For each of 16 crystals that contain tantalum, the table gives density and volume per atom. These are PBE results obtained with the unnamed plane-wave code.

| crystal | structure | density (g/cm³) | volume per atom (Å³) |
|---|---|---|---|
| TaH5 | Immm | 5.3 | 9.73 |
| Li2Ta | P6/mmm | 7.8 | 13.87 |
| ScTa | Cmcm | 8.7 | 21.44 |
| CaTa2 | cubic Laves | 9.7 | 22.98 |
| ZrTa2N4 | Pmma | 9.9 | 12.22 |
| Ta5Br3 | P4/mmm | 10.0 | 23.76 |
| Ta4Sb | I4/mmm | 11.8 | 23.79 |
| TaBiO | P4/mmm | 11.9 | 18.88 |
| TaN2 | P6/mmm | 12.3 | 9.39 |
| Ta4Ge3 | I-43d | 13.0 | 17.23 |
| Ta2Sn | CdI2 type | 13.7 | 19.38 |
| Ta3Br | P4/mmm | 13.9 | 18.58 |
| HfTa | Cmcm | 14.2 | 20.96 |
| Ta4H3 | P222 | 14.9 | 11.55 |
| Ta3H2 | R-3c | 15.2 | 11.93 |
| Ta4H3 | Pm-3m | 15.2 | 11.34 |

Sorting by density gives no clear pattern in volume per atom. Density in g/cm³ is 1.6605 times the mean atomic mass in u divided by the volume per atom in Å³.